**Computed volume per atom and effective hole mass of crystals that contain zinc**

We calculate the volume per atom and effective hole mass of 10 crystals that contain zinc with PBE, using VASP 6.6.1, and collect the results below.

| crystal | structure | volume per atom (Å³) | hole mass (mₑ) |
|---|---|---|---|
| ZnPdPb2O6 | R3 | 13.32 | 1.46 |
| Zn3HgSeS3 | P3m1 | 22.63 | 0.31 |
| Zn3Cd5Te8 | Cm | 33.59 | 0.16 |
| MgZnSiO4 | C2/m | 10.92 | 3.15 |
| Li2ZnSiGeO6 | P2 | 13.72 | 3.01 |
| MgZn6O7 | Imm2 | 12.36 | 0.52 |
| V2Zn3O8 | Cmce | 11.60 | 1.55 |
| Zn2As3I | C2/c | 24.35 | 0.47 |
| MgZn7O8 | Pm | 12.38 | 0.55 |
| Zn3SO2 | Cmc2_1 | 14.59 | 0.46 |

At 3.15 mₑ, the effective hole mass of MgZnSiO4 is the largest in the set. Zn3Cd5Te8 has the smallest, 0.16 mₑ. In general, where the effective hole mass is larger, the volume per atom is smaller. Compare Li2ZnSiGeO6 and MgZn6O7. The effective hole mass of Li2ZnSiGeO6 is larger, 3.01 mₑ against 0.52 mₑ, yet its volume per atom of 13.72 Å³ is larger than the 12.36 Å³ of MgZn6O7. The 7 crystals that contain oxygen have a mean effective hole mass of 1.53 mₑ, the others 0.31 mₑ.

Measured volumes are usually slightly smaller than those from PBE, so the densities from PBE are usually slightly too low.